### Computed Fermi velocity and lattice parameter c for crystals of space group I4/mmm that contain tungsten

With PBE in SIESTA, the Fermi velocity and lattice parameter c were calculated for 7 crystals of space group I4/mmm that contain tungsten. The table collects the results. No calculation is needed for the mean atomic mass, which follows from the formula alone.

| crystal | mean Fermi velocity (×10⁵ m/s) | c (Å) | mean atomic mass (u) |
|---|---|---|---|
| Ru2W | 4.1 | 11.67 | 128.66 |
| WMo2 | 7.0 | 9.52 | 125.25 |
| Al3W | 4.0 | 8.28 | 66.20 |
| Pt3W | 4.2 | 8.09 | 192.27 |
| CuRuW2 | 3.3 | 7.91 | 133.07 |
| Ni2W | 1.7 | 7.85 | 100.41 |
| Ag3W | 2.2 | 7.40 | 126.86 |

Crystals with a higher Fermi velocity mostly have a larger lattice parameter c as well, though the rule does not hold for every pair. Not every pair follows this. WMo2 has a higher Fermi velocity than Ru2W, 7.0 ×10⁵ m/s against 4.1 ×10⁵ m/s, yet its lattice parameter c is smaller: 9.52 Å against 11.67 Å. At the top end of the Fermi velocity range stands WMo2 with 7.0 ×10⁵ m/s. The bottom end is Ni2W with 1.7 ×10⁵ m/s.